Calculations with LDA in VASP give the substitution energy and density of states near the Fermi level of 14 point defects in crystals that contain molybdenum. The table collects the results.

| crystal | crystal structure | defect | substitution energy (eV) | DOS within 0.4 eV of the Fermi level (states/eV per atom) |
|---|---|---|---|---|
| TiAl3Mo3 | R3 | Zr-doped, cell of 35 atoms | 0.6 | 0.80 |
| Mo | bcc | W-doped, cell of 32 atoms | 0.0 | 0.63 |
| TiTaW2Mo4 | R-3m | Hf-doped, cell of 32 atoms | 0.3 | 0.58 |
| TiMoSi2 | Pmm2 | In-doped, cell of 32 atoms | 1.6 | 0.51 |
| Al10CoMo | R-3 | Pt-doped, cell of 48 atoms | -0.7 | 0.47 |
| WMo3N4 | P-6m2 | O-doped, cell of 32 atoms | -0.4 | 0.43 |
| MoP | WC type | As-doped, cell of 36 atoms | 1.0 | 0.38 |
| TaWMo3P5 | P3m1 | B-doped, cell of 40 atoms | 1.3 | 0.38 |
| MoN | P6_3mc | O-doped, cell of 32 atoms | -1.2 | 0.37 |
| MoSiC2 | P3m1 | N-doped, cell of 32 atoms | -2.2 | 0.36 |
| Zr2NbMoN4 | Pmm2 | Pb-doped, cell of 32 atoms | 4.4 | 0.35 |
| TiMoN2 | P-6m2 | O-doped, cell of 36 atoms | -1.2 | 0.33 |
| WMoB4 | R3m | S-doped, cell of 24 atoms | 2.1 | 0.26 |
| Al10WMo | P312 | Zn-doped, cell of 36 atoms | 0.4 | 0.20 |

Of all entries, Zr-doped TiAl3Mo3 has the highest density of states near the Fermi level (0.80 states/eV per atom). At the other end stands Zn-doped Al10WMo, with 0.20 states/eV per atom. No clear connection between the substitution energy and the density of states near the Fermi level can be seen here. We may divide the table into two groups. The 4 crystals that contain titanium have a mean density of states near the Fermi level of 0.56 states/eV per atom. The others have one of 0.38 states/eV per atom.